### Calculated band gap and effective electron mass of crystals of three elements

The table lists the band gap and effective electron mass of 7 crystals of three elements, as calculated with rSCAN in GPAW. All calculations were performed on structures previously relaxed with PBE.

| crystal | band gap (eV) | electron mass (mₑ) |
|---|---|---|
| NaLi2F3 (I4/mmm) | 8.15 | 0.717 |
| Si2GeO6 (C2) | 5.24 | 0.532 |
| CaPbF4 (P4/mmm) | 4.82 | 0.865 |
| ZrHf3O8 (P-43m) | 4.81 | 1.079 |
| HfGeO4 (Cmmm) | 2.00 | 0.340 |
| Mg2In2O5 (P6_3/mmc) | 1.86 | 0.267 |
| Zn2In2O5 (P6_3/mmc) | 1.15 | 0.174 |

Where the band gap is larger, the effective electron mass is mostly larger too. Against the trend, a larger band gap is found for NaLi2F3 than for ZrHf3O8 (8.15 eV and 4.81 eV), whereas the effective electron mass of NaLi2F3 is smaller: 0.717 mₑ, compared with 1.079 mₑ. The smallest band gap was calculated for Zn2In2O5 and the largest for NaLi2F3, with values of 1.15 eV and 8.15 eV respectively.